Calculated mean nearest-neighbour distance and surface energy across films with (11-20) faces

We run UPET with PET-OMat-S+D3(BJ) on 6 films with (11-20) faces and report their calculated mean nearest-neighbour distance and surface energy in the table.

<table>
<tr><th>crystal</th><th>crystal structure</th><th>film</th><th>mean nearest-neighbour distance (Å)</th><th>surface energy (J/m²)</th></tr>
<tr><td>AlN(11-20)</td><td>wurtzite</td><td>7.8 Å</td><td>1.84</td><td>2.732</td></tr>
<tr><td>BeO(11-20)</td><td>wurtzite</td><td>4.0 Å</td><td>1.57</td><td>1.972</td></tr>
<tr><td>NaCoO2(11-20)</td><td>R-3m</td><td>7.2 Å</td><td>1.99</td><td>1.565</td></tr>
<tr><td>AlAs(11-20)</td><td>wurtzite</td><td>6.0 Å</td><td>2.44</td><td>0.911</td></tr>
<tr><td>Ca2IN(11-20)</td><td>R-3m</td><td>3.8 Å</td><td>2.48</td><td>0.575</td></tr>
<tr><td>ZnTe(11-20)</td><td>wurtzite</td><td>8.6 Å</td><td>2.60</td><td>0.411</td></tr>
</table>

A higher surface energy tends to go with a smaller mean nearest-neighbour distance in this set. An exception is AlN(11-20), whose surface energy of 2.732 J/m² is higher than that of BeO(11-20) (1.972 J/m²), while its mean nearest-neighbour distance, 1.84 Å, is larger than that of BeO(11-20), 1.57 Å. The surface energy ranges from 0.411 J/m² for ZnTe(11-20) to 2.732 J/m² for AlN(11-20).